Calculated values of degree of spin polarisation near the Fermi level, net spin moment per atom and density of states near the Fermi level for 9 crystals that contain nickel follow. Method: vdW-DF-C09. Program: SIESTA. Geometries come from an earlier relaxation with PBE.

| crystal | structure | degree of spin polarisation (%) | net moment per atom (μB) | DOS within 0.2 eV of the Fermi level (states/eV per atom) |
|---|---|---|---|---|
| FeNi5 | P-3m1 | 74 | 1.0 | 1.4 |
| Ni5Pd3 | I4/mmm | 79 | 0.6 | 1.7 |
| CoNiPd | I4mm | 70 | 0.9 | 1.1 |
| VNiSi | P-62m | 20 | 0.2 | 1.0 |
| FeNiPt2 | P4/mmm | 53 | 1.2 | 0.9 |
| CoNi2Pt3Si3 | P3m1 | 63 | 0.2 | 0.9 |
| FeNiAu2 | P4/mmm | 75 | 0.9 | 1.3 |
| FeNiB2 | I-4m2 | 45 | 0.3 | 0.6 |
| FeNi3 | Cu3Au type | 59 | 1.2 | 0.8 |

Across these crystals, the degree of spin polarisation near the Fermi level does not follow the net spin moment per atom in any clear way. Averaged over the 5 crystals that contain iron, the net spin moment per atom is 0.9 μB. Averaged over the others, it is 0.5 μB.